### Computed formation energy, lattice parameter a and density for crystals of space group P6_3mc that contain germanium

The 6 crystals of space group P6_3mc that contain germanium in the table below were treated with PBE in the unnamed plane-wave code, and their calculated formation energy, lattice parameter a and density are listed.

| crystal | formation energy (eV/atom) | a (Å) | density (g/cm³) |
|---|---|---|---|
| YAuGe | −0.856 | 4.4716 | 9.35 |
| SiGe | 0.030 | 3.9506 | 3.81 |
| NbGaGe2 | 0.214 | 4.1374 | 6.49 |
| VGaGe2 | 0.316 | 3.9922 | 5.95 |
| TaGaGe2 | 0.329 | 4.1459 | 8.32 |
| Si2GeC | 0.364 | 3.4706 | 3.77 |

Of the crystals considered, YAuGe has the largest lattice parameter a, at 4.4716 Å, whereas Si2GeC, at 3.4706 Å, has the smallest. Without exception, the crystals occupy the same positions whether they are ranked by density or by lattice parameter a. The series VGaGe2 3.9922 Å, NbGaGe2 4.1374 Å, TaGaGe2 4.1459 Å differs only in one element, taken successively down a group, and the lattice parameter a rises monotonically along it. PBE usually gives volumes slightly larger than measured, and so densities slightly too low.